### Computed values of band gap and volume per atom for crystals that contain barium

The following values of band gap and volume per atom were obtained from AM05 calculations in SIESTA for 13 crystals that contain barium. The mean atomic mass is given by the formula of each crystal and does not come from the calculations.

<table>
<tr><th>crystal</th><th>structure</th><th>band gap (eV)</th><th>mean atomic mass (u)</th><th>volume per atom (Å³)</th></tr>
<tr><td>BaCl2</td><td>Pnma</td><td>5.349</td><td>69</td><td>29.3</td></tr>
<tr><td>BaSrHf2O6</td><td>P4/mmm</td><td>3.553</td><td>68</td><td>14.1</td></tr>
<tr><td>Ba2ZrHfO6</td><td>Fm-3m</td><td>3.235</td><td>64</td><td>14.6</td></tr>
<tr><td>BaSr2Zr3O9</td><td>P4/mmm</td><td>3.129</td><td>49</td><td>14.3</td></tr>
<tr><td>Ba2TiSnO6</td><td>Fm-3m</td><td>2.650</td><td>54</td><td>13.5</td></tr>
<tr><td>BaSrO2</td><td>R-3m</td><td>2.585</td><td>64</td><td>19.1</td></tr>
<tr><td>BaO</td><td>rock salt</td><td>2.038</td><td>77</td><td>21.2</td></tr>
<tr><td>BaCaTi2O6</td><td>P4/mmm</td><td>1.777</td><td>37</td><td>12.0</td></tr>
<tr><td>BaSrH4</td><td>P4/mmm</td><td>0.693</td><td>38</td><td>18.7</td></tr>
<tr><td>BaSrSn2Se6</td><td>Imm2</td><td>0.000</td><td>94</td><td>29.4</td></tr>
<tr><td>BaBiO3</td><td>C2/m</td><td>0.000</td><td>79</td><td>17.0</td></tr>
<tr><td>BaRu2P2</td><td>I4/mmm</td><td>0.000</td><td>80</td><td>19.3</td></tr>
<tr><td>BaSrRu2O6</td><td>Imm2</td><td>0.000</td><td>52</td><td>12.4</td></tr>
</table>

The largest volume per atom in the table belongs to BaSrSn2Se6, at 29.4 Å³, and the smallest to BaCaTi2O6, at 12.0 Å³. In most cases, the crystals with a larger volume per atom are also those with a higher mean atomic mass. One exception concerns BaSrH4 and BaSrHf2O6. The volume per atom is larger for BaSrH4 (18.7 Å³) than for BaSrHf2O6 (14.1 Å³), while the mean atomic mass of BaSrH4, at 38 u, is lower than that of BaSrHf2O6, at 68 u. The tendency is also not followed by BaCl2 relative to BaBiO3. At 29.3 Å³, the volume per atom of BaCl2 is larger than that of BaBiO3 (17.0 Å³), whereas the mean atomic mass of BaCl2, at 69 u, is lower than that of BaBiO3, at 79 u. For BaCl2 and BaSrSn2Se6, the volume per atom is nearly equal (29.3 Å³ and 29.4 Å³), while the mean atomic mass differs markedly (69 u and 94 u).